For this table we took 7 crystals that contain germanium and ran SevenNet-l3i5 calculations in SevenNet to get their elastic constant C13 and density.

\begin{tabular}{lrrr}
\hline
crystal & structure & C13 (GPa) & density (g/cm³) \\
\hline
Sc4AlGeC2 & P-6m2 & 63.7 & 3.7 \\
Ge3As4 & P31c & 22.8 & 4.9 \\
GePb2S3 & P-3m1 & 45.6 & 6.5 \\
HfGeO4 & I4\_1/amd & 134.7 & 7.4 \\
Zr3Co3SiGe2 & P-6 & 139.9 & 7.5 \\
HfGeO4 & R-3m & 199.3 & 8.5 \\
ThMn2Ge2 & I4/mmm & 74.8 & 9.2 \\
\hline
\end{tabular}

When we lined up elastic constant C13 against density, the crystals with a higher elastic constant C13 mostly had a higher density too, though not in every case. An exception we marked was Zr3Co3SiGe2. Its elastic constant C13 of 139.9 GPa was higher than the 74.8 GPa of ThMn2Ge2, but its density of 7.5 g/cm³ came out lower than the 9.2 g/cm³ of ThMn2Ge2. HfGeO4 (R-3m) stood out with the highest elastic constant C13 of the set, 199.3 GPa, and Ge3As4 with the lowest elastic constant C13, 22.8 GPa.